### Computed maximum atomic spin moment, density of states near the Fermi level and maximum atomic orbital moment in crystals of two elements

This table holds 9 crystals of two elements. The maximum atomic spin moment, density of states near the Fermi level and maximum atomic orbital moment shown for each were calculated with r2SCAN+SOC in VASP. The crystal structures come from an earlier relaxation with r2SCAN.

| crystal | structure | max. spin moment of an atom (μB) | DOS within 0.2 eV of the Fermi level (states/eV per atom) | max. orbital moment of an atom (μB) |
|---|---|---|---|---|
| FeO | rock salt | 3.7 | 0.612 | 0.058 |
| FeCo | CsCl type | 3.0 | 0.366 | 0.061 |
| MoO2 | P4_2/mnm | 1.9 | 0.206 | 0.062 |
| CoW | CsCl type | 1.8 | 0.694 | 0.106 |
| ZrCo | CsCl type | 1.5 | 0.552 | 0.050 |
| NiO | CsCl type | 1.5 | 1.018 | 0.112 |
| Co4W | I4/m | 1.5 | 0.744 | 0.063 |
| NiPt | P4/mmm | 0.9 | 1.029 | 0.096 |
| TiAu | CsCl type | 0.8 | 0.802 | 0.026 |

The highest density of states near the Fermi level in the table belongs to NiPt (1.029 states/eV per atom), the lowest to MoO2 (0.206 states/eV per atom). In most cases, the crystals whose maximum atomic spin moment is larger are those whose density of states near the Fermi level is lower. There are exceptions, such as FeO and MoO2: FeO has the larger maximum atomic spin moment (3.7 μB against 1.9 μB), yet its density of states near the Fermi level is higher (0.612 states/eV per atom against 0.206 states/eV per atom).